The table below lists the longitudinal speed of sound and lattice parameter a of 12 crystals of space group P3m1 that contain selenium, all calculated with PBEsol in VASP.

```
crystal       longitudinal speed of sound (km/s)  a (Å)
Zn4Se3S                                     4.57  3.932
Mg2Zn2SeS3                                  5.27  3.939
MgZn2Se3                                    4.37  4.047
Zn2CdHgSe2S2                                3.94  4.055
Mg3HgSeS3                                   4.46  4.110
Mg3HgSe2S2                                  4.24  4.153
MgZn2TeSe2                                  4.08  4.163
Zn4Te3Se                                    3.88  4.211
Zn2Cd2TeSe3                                 3.75  4.213
Pb3TeSeS                                    3.34  4.346
Cd3HgTeSe3                                  3.27  4.386
Cd2HgTe2Se                                  3.09  4.510
```

A larger lattice parameter a tended to go with a lower longitudinal speed of sound in this table. One case ran the other way: Mg3HgSe2S2, with the larger lattice parameter a (4.153 Å against 4.055 Å for Zn2CdHgSe2S2), had a longitudinal speed of sound of 4.24 km/s, higher than the 3.94 km/s of Zn2CdHgSe2S2. Of the crystals in the table, Mg2Zn2SeS3 had the highest longitudinal speed of sound (5.27 km/s) and Cd2HgTe2Se the lowest longitudinal speed of sound (3.09 km/s). For the 6 crystals that contain tellurium, the mean longitudinal speed of sound came to 3.57 km/s. For the remaining crystals it came to 4.47 km/s.

Some of these crystals exist only on paper. Calculations of this kind gave no indication whether all of them can be made.